The table lists 6 crystals that contain tellurium. For each crystal it gives the band gap and formation energy. All values were calculated with optB88-vdW in SIESTA.

```
crystal            band gap (eV)  formation energy (eV/atom)
ZrVTe2S2 (P-6m2)            0.00                       -0.80
GaSbTeSe2 (Cm)              0.00                       -0.29
Pb2SbAsTe5 (P3m1)           0.32                       -0.21
Sn2SbAsTe5 (P3m1)           0.16                       -0.18
GeTe (rock salt)            0.51                       -0.12
Ge2SbAsTe5 (P3m1)           0.21                       -0.08
```

Only one element differs along Ge2SbAsTe5 0.21 eV, Sn2SbAsTe5 0.16 eV, Pb2SbAsTe5 0.32 eV. It moves down its group. The band gap does not follow a single direction. The formation energy mostly grows with the band gap. A few crystals may break this pattern. Pb2SbAsTe5 and Sn2SbAsTe5 go against this tendency. Pb2SbAsTe5 has the larger band gap, 0.32 eV against 0.16 eV. Yet its formation energy is lower, -0.21 eV/atom against -0.18 eV/atom.